The band gaps of crystals of space group Pm that contain sulfur

For 16 crystals of space group Pm that contain sulfur, we calculated the band gaps with LDA, using GPAW. The results are collected in the table below. Before the calculations reported here, each structure was relaxed with PBEsol. The mean atomic mass needs no calculation beyond the formula of each crystal.

| crystal | mean atomic mass (u) | band gap (eV) |
|---|---|---|
| Hg4Te2SeS | 146.1 | 0.00 |
| Zn2Hg4Te3S3 | 117.7 | 0.00 |
| Sn4TeSeS2 | 93.2 | 0.30 |
| Cd2SeS | 84.0 | 0.52 |
| Ge2TeS | 76.2 | 0.00 |
| Mg3CdHgSe4S | 73.4 | 0.51 |
| Ta3VS10 | 65.3 | 0.46 |
| Cu4BiAs2PS4 | 64.4 | 0.00 |
| Cu4BiAsP2S4 | 60.7 | 0.00 |
| Zr3HfS8 | 59.1 | 0.85 |
| Al2In2SeS3 | 57.3 | 1.31 |
| Cu4BiP3S4 | 57.0 | 0.00 |
| BaPb3S4O12 | 54.0 | 3.60 |
| BaPbC2S2N2Cl2 | 53.2 | 2.66 |
| Ba3PbS4O12 | 47.0 | 4.08 |
| K2S2ClO4F | 26.1 | 1.73 |

Splitting the table, we find a mean band gap of 3.45 eV for the 3 crystals that contain barium and of 0.44 eV for all others. Crystals with a larger band gap tend to have a lower mean atomic mass, though not necessarily without exceptions.

Compare Cd2SeS and Cu4BiP3S4. Cd2SeS has the larger band gap, 0.52 eV against 0.00 eV, yet the mean atomic mass of Cd2SeS, at 84.0 u, is higher than the 57.0 u of Cu4BiP3S4. Sn4TeSeS2 and Cu4BiAs2PS4 form a further exception. At 0.30 eV, Sn4TeSeS2 has a larger band gap than Cu4BiAs2PS4, which reaches 0.00 eV. Its mean atomic mass, however, is higher than that of Cu4BiAs2PS4, with 93.2 u against 64.4 u.